The rows hold 7 crystals of space group P6/mmm that contain tin. Their lattice parameter a, density and density of states near the Fermi level are calculated values, obtained with r2SCAN in the unnamed code. The mean atomic mass is not a calculated result. It follows from the formula.

```
crystal,a (Å),density (g/cm³),mean atomic mass (u),DOS within 0.2 eV of the Fermi level (states/eV per atom)
PtSn,5.69,12.457,156.90,0.708
Ni3AuSn2,5.23,10.164,101.74,0.558
Ni3Sn2Sb,5.29,8.648,89.21,0.647
In2Ni3Sn,5.17,8.551,87.40,0.538
Ni3CuSn2,5.10,8.319,79.51,0.482
FeSn,5.31,7.894,87.28,0.478
BaSn5,6.51,6.339,121.81,0.474
```

No crystal in the table exceeds BaSn5 in lattice parameter a, at 6.51 Å. None falls below Ni3CuSn2, at 5.10 Å. Crystals with a higher mean atomic mass tend to have a larger lattice parameter a. Ni3AuSn2 and FeSn go against this. Ni3AuSn2 has the higher mean atomic mass (101.74 u against 87.28 u) but the smaller lattice parameter a (5.23 Å against 5.31 Å). Split the table. The 4 crystals that contain nickel average 5.20 Å in lattice parameter a, the remaining ones 5.84 Å.